Computed values for crystals that contain bromine: longitudinal speed of sound, entropy at 298 K and heat capacity at 300 K

The table lists the longitudinal speed of sound, entropy at 298 K and heat capacity at 300 K of 8 crystals that contain bromine, calculated with PET-OMAD-S in UPET.

```
crystal	longitudinal speed of sound (km/s)	entropy at 298 K (J/(K·mol of atoms))	isobaric heat capacity at 300 K (J/(K·mol of atoms))
SrCa3Br2N2 (Pm)	5.105	30.82	23
Sr3CaBr2N2 (Pm)	4.508	34.18	24
BaBrF (P4/nmm)	3.440	40.45	25
Cu2IBr (P-4m2)	3.494	44.55	25
SrBr2 (fluorite)	3.255	47.76	26
CsK3Br4 (Pm-3m)	2.720	53.27	26
InBr (Cmcm)	2.454	56.98	27
Rb4I3Br (Pm-3m)	2.207	59.29	27
```

With 5.105 km/s, the longitudinal speed of sound of SrCa3Br2N2 is the highest in the table. The longitudinal speed of sound of Rb4I3Br, 2.207 km/s, is the lowest. On the whole, the longitudinal speed of sound and the heat capacity at 300 K move in opposite directions: where the longitudinal speed of sound is higher, the heat capacity at 300 K is mostly lower. Averaged over the 3 crystals that contain strontium, the longitudinal speed of sound comes to 4.289 km/s, compared with 2.863 km/s for the rest.